## Table of formation energy, density and volume per atom for crystals that contain lead

For 7 crystals that contain lead, this entry gives formation energy, density and volume per atom as obtained from PET-MAD-S 1.6 calculations in UPET 0.3.1. Being fixed by the formula, the mean atomic mass is listed for reference and was not calculated.

| crystal | structure | formation energy (eV/atom) | mean atomic mass (u) | density (g/cm³) | volume per atom (Å³) |
|---|---|---|---|---|---|
| HfPb2Se4 | I4/mmm | -0.8021 | 129.8 | 7.43 | 29.00 |
| SnPbTeSe | R3m | -0.4677 | 133.1 | 7.05 | 31.33 |
| MgZn3Pb2S6 | P4/mmm | -0.6958 | 68.9 | 5.44 | 21.04 |
| Cd2PbP2 | P-4m2 | 0.0726 | 98.8 | 7.04 | 23.30 |
| CaPbF6 | Fm-3m | -2.9214 | 45.2 | 3.73 | 20.09 |
| CsSnPbI5 | Fmmm | -1.0842 | 136.7 | 5.30 | 42.78 |
| Li2HgPbTe4 | I-42m | -0.5339 | 116.5 | 5.75 | 33.65 |

The volume per atom ranges from 20.09 Å³ for CaPbF6 to 42.78 Å³ for CsSnPbI5. In most cases, a crystal whose volume per atom is larger also has a higher mean atomic mass. Li2HgPbTe4 runs against this tendency: its volume per atom of 33.65 Å³ is larger than that of HfPb2Se4 (29.00 Å³), yet its mean atomic mass, 116.5 u, is lower than the 129.8 u of HfPb2Se4.